Table of density and Fermi velocity for crystals of two elements

The table below gives the density and Fermi velocity for 10 crystals of two elements, all of them calculated with LDA in VASP.

| crystal | structure | density (g/cm³) | mean Fermi velocity (×10⁵ m/s) |
|---|---|---|---|
| ScGe | rock salt | 4.97 | 5.336 |
| CoNi3 | Cu3Au type | 9.70 | 2.222 |
| AlSn2 | I4/mmm | 6.40 | 11.647 |
| GaS | rock salt | 4.99 | 9.082 |
| LaSe | rock salt | 6.76 | 6.908 |
| BaGe | P6_3/mmc | 3.93 | 2.208 |
| ZrTa | Cmmm | 11.93 | 4.439 |
| CaTl3 | Cu3Au type | 10.53 | 9.184 |
| NiPt3 | Cu3Au type | 19.43 | 3.024 |
| YMg | CsCl type | 3.69 | 2.940 |

At 19.43 g/cm³, the density of NiPt3 is the highest in the table. The lowest density, 3.69 g/cm³, belongs to YMg. The Fermi velocities and densities in the table do not vary together in any evident manner.

As is typical for LDA, the calculated volumes are likely to be slightly too small and the densities slightly too large.